## Table of lattice parameter a and density for crystals of space group Fm-3m that contain sulfur

Entries: 9 crystals of space group Fm-3m that contain sulfur. For each, lattice parameter a and density as calculated with PBE (Quantum ESPRESSO).

| crystal | a (Å) | density (g/cm³) |
|---|---|---|
| Ba3WS6 | 10.562 | 4.444 |
| WPb3S6 | 10.176 | 6.289 |
| Sr2CuWS6 | 9.537 | 4.709 |
| Zn3WS6 | 9.496 | 4.440 |
| Ca2SbPS6 | 9.638 | 3.155 |
| Ba2TaBiS6 | 10.264 | 5.263 |
| Ca6Ge2SO | 9.973 | 2.905 |
| Cs6TeSF2 | 11.635 | 4.196 |
| Cd3WS6 | 9.845 | 4.966 |

Lattice parameter a versus density: no discernible pattern. Averaged over the 5 crystals that contain tungsten, the density is 4.970 g/cm³. Over the rest it is 3.880 g/cm³.